# The minimum direct gaps of crystals of space group R-3

For this comparison I took 11 crystals of space group R-3 and calculated their minimum direct gaps with HSE06@PBE, using GPAW. Before these calculations, I had relaxed the crystal structures with PBEsol. The mean atomic mass in the table follows from the formula alone, not from any calculation.

\begin{tabular}{lrr}
\hline
crystal & mean atomic mass (u) & minimum direct gap (eV) \\
\hline
C & 12 & 6.0 \\
Li8PtO6 & 23 & 4.0 \\
LiNbF6 & 27 & 8.1 \\
BaZrB2O6 & 35 & 6.5 \\
LiTaF6 & 38 & 8.9 \\
KSbO3 & 42 & 4.7 \\
InAgGe2O6 & 46 & 2.9 \\
In6MoO12 & 51 & 3.7 \\
TaNbAg2O6 & 59 & 3.5 \\
CdPtCl6 & 65 & 2.7 \\
Ba2TaBiO6 & 76 & 3.7 \\
\hline
\end{tabular}

I see a general tendency for the mean atomic mass to be lower when the minimum direct gap is larger. It is a tendency, not a law. LiTaF6 and C break the pattern. With 8.9 eV, LiTaF6 has the larger minimum direct gap (against 6.0 eV for C), while its mean atomic mass of 38 u is higher than the 12 u of C.

These calculations do not show which of the crystals can be made in practice. Some of them exist only on paper.